# Band gap and effective hole mass of crystals of space group Pmn2_1

The following table gives the band gap and effective hole mass for 7 crystals of space group Pmn2_1. The values are results of GLLB-SC calculations run in GPAW. The crystal structures had been relaxed with PBEsol beforehand.

\begin{tabular}{lrr}
\hline
crystal & band gap (eV) & hole mass (mₑ) \\
\hline
TiGeO4 & 3.590 & 1.8 \\
GeSnO4 & 2.920 & 1.8 \\
GaAlN2 & 4.662 & 0.7 \\
LiBiTeSe & 1.524 & 0.6 \\
Al2SbAs & 1.558 & 0.4 \\
ZnHgS2 & 1.439 & 0.3 \\
CdHgS2 & 1.124 & 0.3 \\
\hline
\end{tabular}

The effective hole mass and the band gap show a broad tendency to go together. Crystals with a larger effective hole mass mostly also have a larger band gap. Against this tendency, GeSnO4 has a larger effective hole mass than GaAlN2 (1.8 mₑ and 0.7 mₑ) but a smaller band gap (2.920 eV and 4.662 eV).